The electron affinity, minimum direct gap and ionisation energy shown here were calculated for 10 films with (110) faces with GPAW at the HSE06@PBE level. Before these calculations, the structures were relaxed with PBEsol.

| crystal | crystal structure | film | electron affinity (eV) | minimum direct gap (eV) | ionisation energy (eV) |
|---|---|---|---|---|---|
| CsCl(110) | CsCl type | 14.4 Å | 0.77 | 5.7 | 6.436 |
| LiF(110) | rock salt | 15.6 Å | 0.91 | 8.1 | 8.992 |
| Cs3I2Br(110) | P4/mmm | 9.4 Å | 1.20 | 4.5 | 5.689 |
| BeO(110) | P4_2/mnm | 8.2 Å | 1.44 | 7.0 | 8.486 |
| MgO(110) | rock salt | 8.9 Å | 2.33 | 3.7 | 5.997 |
| TlBr(110) | rock salt | 18.6 Å | 2.83 | 2.9 | 5.688 |
| ZnS(110) | zinc blende | 15.1 Å | 3.32 | 3.5 | 6.863 |
| Si(110) | C2/m | 13.9 Å, H-capped | 3.41 | 2.0 | 5.037 |
| GaAs(110) | zinc blende | 10.0 Å | 3.96 | 1.7 | 5.270 |
| LiAsSe2(110) | C2/m | 10.8 Å | 4.45 | 0.9 | 5.401 |

LiF(110) and Si(110) mark the two ends of the range in ionisation energy, with 8.992 eV and 5.037 eV. Most crystals with a higher ionisation energy also have a larger minimum direct gap, with some exceptions. The trend does not always hold. ZnS(110) has a higher ionisation energy than Cs3I2Br(110) (6.863 eV against 5.689 eV), yet its minimum direct gap is smaller: 3.5 eV compared with 4.5 eV. A further case is LiAsSe2(110) against Si(110). Although LiAsSe2(110) has the higher ionisation energy (5.401 eV versus 5.037 eV), its minimum direct gap is smaller, at 0.9 eV compared with 2.0 eV for Si(110).